Computed volume per atom and density for crystals of space group C2/m

Each row of the table is one of 15 crystals of space group C2/m. The columns give the volume per atom and density. These are results of MACE-MPA-0 calculations in MACE 0.3.16.

\begin{tabular}{lrr}
\hline
crystal & volume per atom (Å³) & density (g/cm³) \\
\hline
La2AlGaS6 & 21.21 & 4.44 \\
Ta2Nb3As5 & 18.59 & 9.07 \\
TaAs2 & 18.24 & 10.04 \\
NaVS2 & 18.00 & 3.18 \\
Fe3Se4 & 16.36 & 7.01 \\
ZrTiSi4 & 15.52 & 4.48 \\
Ti2NbAl9 & 15.52 & 3.85 \\
La4NiPdO8 & 15.13 & 6.65 \\
Co4IrSi10 & 13.45 & 5.83 \\
Y3AlN4 & 13.30 & 5.46 \\
MgNb2O6 & 12.99 & 4.35 \\
ScAlCu2O4 & 11.68 & 4.67 \\
SiGe3Sn2N8 & 10.98 & 6.43 \\
ZrTi2N3 & 10.58 & 5.99 \\
Nb3CrN4 & 10.52 & 7.63 \\
\hline
\end{tabular}

There is no clear link between the volume per atom and the density in this set. To get the density, divide the mean atomic mass by the volume per atom. Take the mass in u and the volume in Å³. The factor 1.6605 then converts the result to g/cm³. TaAs2 (18.24 Å³) and NaVS2 (18.00 Å³) are close in volume per atom. In density they are far apart, at 10.04 g/cm³ and 3.18 g/cm³. The mean volume per atom is 11.35 Å³ for the 4 crystals that contain nitrogen. It is 16.06 Å³ for the others. The volume per atom ranges from 10.52 Å³ for Nb3CrN4 to 21.21 Å³ for La2AlGaS6.